# Calculated distance to the site's neighbours, substitution energy and change in volume per atom for a set of point defects in crystals that contain oxygen

Calculations with MACE-MPA-0 in MACE provided the distance to the site's neighbours, substitution energy and change in volume per atom of the 10 point defects in crystals that contain oxygen collected in the following table.

\begin{tabular}{lrrrrr}
\hline
crystal & crystal structure & defect & mean distance to neighbours (Å) & substitution energy (eV) & change in volume (\%) \\
\hline
Sc2GaInO6 & R3 & Ge-doped, cell of 40 atoms & 1.999 & 0.4 & -1.9 \\
RuO2 & P4\_2/mnm & P-doped, cell of 24 atoms & 2.124 & 2.1 & 3.3 \\
AlGa3O6 & R3 & Zn-doped, cell of 40 atoms & 2.119 & 2.3 & 0.8 \\
LiAl4Cu3O8 & C2 & Zn-doped, cell of 32 atoms & 2.022 & 3.6 & 1.0 \\
Zr2HfTiO8 & I-42m & N-doped, cell of 24 atoms & 1.936 & 4.7 & 1.1 \\
NaLaZr2O6 & Imm2 & N-doped, cell of 30 atoms & 2.068 & 4.8 & 0.3 \\
RbTlO & P4/nmm & N-doped, cell of 24 atoms & 2.098 & 5.1 & 3.3 \\
Mg2TiO4 & Imma & P-doped, cell of 28 atoms & 2.387 & 7.3 & 4.8 \\
Si2N2O & Cmc2\_1 & Rh-doped, cell of 30 atoms & 1.965 & 7.7 & 1.8 \\
BaTiO3 & Amm2 & As-doped, cell of 40 atoms & 2.343 & 7.9 & 5.8 \\
\hline
\end{tabular}

The table shows a tendency for the change in volume per atom to increase along with the substitution energy, such that crystals with a higher substitution energy mostly have a larger change in volume per atom. One deviation concerns N-doped NaLaZr2O6 and P-doped RuO2. The substitution energy is higher for N-doped NaLaZr2O6, at 4.8 eV against 2.1 eV, but the change in volume per atom of N-doped NaLaZr2O6, 0.3 %, is smaller than that of P-doped RuO2, 3.3 %. On average, the change in volume per atom is 3.9 % for the 3 crystals that contain titanium and 1.2 % for the others. The largest change in volume per atom in the table belongs to As-doped BaTiO3, with 5.8 %. The smallest change in volume per atom is that of Ge-doped Sc2GaInO6, with -1.9 %. The defect energies apply to neutral defects and are referenced to atoms exchanged with the pure elements.